Below are the density of states near the Fermi level and Fermi velocity of 10 crystals that contain antimony. These were computed, not measured. We used WC as run in GPAW 26.7.0. The crystal structures had been relaxed with PBE before these calculations. The mean atomic mass was not a result of the calculations. It followed from the formula.

```
crystal   structure  mean atomic mass (u)  DOS within 0.2 eV of the Fermi level (states/eV per atom)  mean Fermi velocity (×10⁵ m/s)
GaInSbP        P3m1                    84                                                      0.171                           3.451
GaInSbP         R3m                    84                                                      0.158                           3.683
CuSbTe2         R3m                   110                                                      0.380                           3.687
InNi2Sb        Immm                    88                                                      0.560                           4.821
SnPbBiSb        R3m                   164                                                      0.532                           6.522
InAlSb2        R-3m                    96                                                      0.608                           7.560
AlInSbAs        R3m                    85                                                      0.470                           7.684
Pd2BiSb       P-6m2                   136                                                      0.490                           7.794
InSb           Pmmn                   118                                                      0.444                          10.369
AgAu2Sb       P-6m2                   156                                                      0.325                          10.682
```

- AgAu2Sb had the highest Fermi velocity in the table, 10.682 ×10⁵ m/s. GaInSbP (P3m1) had the lowest, 3.451 ×10⁵ m/s.
- Mean atomic mass and Fermi velocity tended to rise together. A higher mean atomic mass usually came with a higher Fermi velocity.
- An exception appeared with CuSbTe2. Its mean atomic mass of 110 u exceeded the 85 u of AlInSbAs. Its Fermi velocity of 3.687 ×10⁵ m/s was nonetheless lower than that of AlInSbAs, which was 7.684 ×10⁵ m/s.
- GaInSbP (P3m1) and AlInSbAs had nearly the same mean atomic mass, 84 u and 85 u. Their Fermi velocity differed clearly: 3.451 ×10⁵ m/s against 7.684 ×10⁵ m/s.